**Computed defect formation energy and maximum shift of a host atom of point defects in crystals that contain aluminium**

We calculated the defect formation energy and maximum shift of a host atom of 14 point defects in crystals that contain aluminium with PET-OMat-S, using UPET, and collected the results in the table below.

| crystal | crystal structure | defect | defect formation energy (eV) | max. shift of a host atom (Å) |
|---|---|---|---|---|
| Na3AlP2 | Ibam | Na interstitial, cell of 25 atoms | 0.65 | 0.709 |
| ScAl2N3 | P3m1 | N-on-Al antisite (site 2 of 2), cell of 24 atoms | 8.56 | 0.302 |
| AlSb | I-4m2 | Al vacancy, +1.6% biaxial strain in the (001) plane, cell of 53 atoms | 2.41 | 0.242 |
| YAl2N3 | Cmc2_1 | Li interstitial, cell of 37 atoms | 1.08 | 0.215 |
| InAlSb2 | P3m1 | Al-on-Sb antisite (next to 1 Al and 3 In), cell of 36 atoms | 1.62 | 0.191 |
| Zr2Al | P6_3/mmc | Al vacancy, cell of 35 atoms | 1.65 | 0.184 |
| AlInP2 | P3m1 | Al-on-P antisite (next to 4 Al), cell of 32 atoms | 3.69 | 0.176 |
| Al2SbAs | R3m | Al-on-Sb antisite, cell of 28 atoms | 2.24 | 0.145 |
| Ta3Al5 | P4/mmm | Ta vacancy (site 1 of 3), cell of 31 atoms | 1.61 | 0.139 |
| Al3Ga2Sb2As3 | R3m | Al-on-Sb antisite (next to 3 Al and 1 Ga), cell of 30 atoms | 1.76 | 0.124 |
| LiAlSn2O6 | R3 | Li vacancy, cell of 39 atoms | 4.76 | 0.104 |
| AlRu | CsCl type | Al vacancy, cell of 31 atoms | 2.82 | 0.075 |
| ScAlGaN3 | P3m1 | Ga-on-Sc antisite, cell of 24 atoms | 3.71 | 0.042 |
| Al2GaSb3 | P3m1 | Ga-on-Al antisite (site 2 of 2), cell of 24 atoms | 0.02 | 0.005 |

For the maximum shift of a host atom, the range runs from 0.005 Å for the Ga-on-Al antisite in Al2GaSb3 up to 0.709 Å for the Na interstitial in Na3AlP2. In this table there is no clear relation between the maximum shift of a host atom and the defect formation energy. The mean maximum shift of a host atom is 0.057 Å for the group of 3 crystals that contain gallium, against 0.226 Å outside that group. These are neutral defects, and the energies refer to exchange of atoms with the pure elements.